This table contains 9 point defects in crystals that contain calcium and their distance to the site's neighbours and change in volume per atom, each calculated with PET-OMAD-S in UPET.

\begin{tabular}{lrrrr}
\hline
crystal & crystal structure & defect & mean distance to neighbours (Å) & change in volume (\%) \\
\hline
Ca2ZnSi2Ge & Pmm2 & Al-doped, cell of 24 atoms & 2.40 & 0.77 \\
Ca3GeO & Imma & As-doped, cell of 30 atoms & 3.33 & -0.28 \\
Sr5Ca3 & I4/mmm & Ba-doped, cell of 32 atoms & 4.14 & 1.18 \\
CaAu2Ge2 & I4/mmm & Al-doped, cell of 25 atoms & 2.50 & -0.18 \\
CaLi2ZrAs4 & P4mm & 25\% Mg & 2.66 & 1.87 \\
CaIn2Si2 & P4mm & 12.5\% Pb & 3.32 & -0.97 \\
SrCaZn4P4 & C2/m & Ag-doped, cell of 30 atoms & 2.52 & 0.61 \\
Ca2Ge & Pnma & 25\% As & 3.19 & 0.28 \\
Na2CaOF2 & P4/mmm & Ag-doped, cell of 24 atoms & 2.34 & -0.20 \\
\hline
\end{tabular}

At 4.14 Å, the distance to the site's neighbours of Ba-doped Sr5Ca3 is the largest in the set. That of Ag-doped Na2CaOF2, 2.34 Å, is the smallest. Sorting by the distance to the site's neighbours does not bring the change in volume per atom into any recognizable order.